Point defects in crystals that contain niobium: calculated change in volume per atom and substitution energy

The change in volume per atom and substitution energy of 11 point defects in crystals that contain niobium were determined by PET-OMat-S calculations in UPET and are presented below.

| crystal | crystal structure | defect | change in volume (%) | substitution energy (eV) |
|---|---|---|---|---|
| NaLaScNbO6 | C2/m | Ba-doped, cell of 40 atoms | 1.2 | 3.38 |
| TaNb2N3 | Cmcm | H-doped, cell of 24 atoms | −0.3 | 2.23 |
| Nb2AlC | R-3m | P-doped, cell of 28 atoms | 2.9 | 1.21 |
| NbAl2Ni | I-4m2 | Sn-doped, cell of 36 atoms | 1.5 | 0.94 |
| HfNbC2 | Pmmm | Ti-doped, +0.8% biaxial strain in the (100) plane, cell of 32 atoms | −0.6 | 0.37 |
| Sr2TiNbO6 | I4/m | Ba-doped, cell of 30 atoms | 1.3 | 0.28 |
| TiTaNbAl9 | Fmm2 | Ga-doped, cell of 36 atoms | 0.0 | 0.05 |
| NbN | NiAs type | Ta-doped, cell of 36 atoms | −0.1 | −0.11 |
| TiNbAl5Cu | P4/mmm | Zr-doped, cell of 32 atoms | 1.4 | −0.15 |
| TiNbGe4 | Amm2 | Sc-doped, cell of 30 atoms | 1.2 | −0.51 |
| Hf2Ta3NbN6 | P-6m2 | Ti-doped, cell of 48 atoms | −0.4 | −1.17 |

Within this table, no clear relation between the substitution energy and the change in volume per atom is apparent. Only neutral defects are treated, and the energies are referenced to the pure elements as the source and sink of exchanged atoms.